Using the unnamed code with PBEsol, we computed the maximum zone-centre phonon frequency without LO shift, shear modulus and volume per atom of 11 crystals that contain hafnium. The results are listed in the table.

| crystal | structure | max. phonon at Γ, no LO shift (cm⁻¹) | shear modulus (GPa) | volume per atom (Å³) |
|---|---|---|---|---|
| Zr5HfN6 | C2/m | 521 | 162.2 | 11.73 |
| Hf3VN4 | Pmmm | 594 | 160.9 | 10.83 |
| ZrHfV2N4 | P4/mmm | 655 | 160.1 | 10.29 |
| Hf3TiO8 | Immm | 795 | 102.7 | 11.94 |
| ScHfTaO6 | P4_2nm | 821 | 99.8 | 11.99 |
| Li2HfWO6 | P4/m | 883 | 91.5 | 11.47 |
| Sr2HfTaO6 | P4/mmm | 793 | 85.8 | 13.39 |
| HfTi3Ge2 | I4mm | 325 | 63.4 | 16.52 |
| Hf2AlCu | P4/mmm | 291 | 56.3 | 17.15 |
| HfMo2SiC4 | P3m1 | 756 | 51.4 | 12.72 |
| Li5HfAs2N | P4/mmm | 614 | 49.9 | 14.64 |

The largest volume per atom in the table was found for Hf2AlCu, at 17.15 Å³, while the smallest volume per atom was that of ZrHfV2N4, at 10.29 Å³. Crystals with a higher shear modulus tended to have a smaller volume per atom. An exception to this was Zr5HfN6: its shear modulus (162.2 GPa) was higher than that of ZrHfV2N4 (160.1 GPa), but its volume per atom (11.73 Å³) was larger than that of ZrHfV2N4 (10.29 Å³). Another exception was Hf3TiO8 compared with Li2HfWO6. With 102.7 GPa, Hf3TiO8 had the higher shear modulus (against 91.5 GPa for Li2HfWO6), yet we obtained a larger volume per atom for Hf3TiO8, 11.94 Å³ against 11.47 Å³.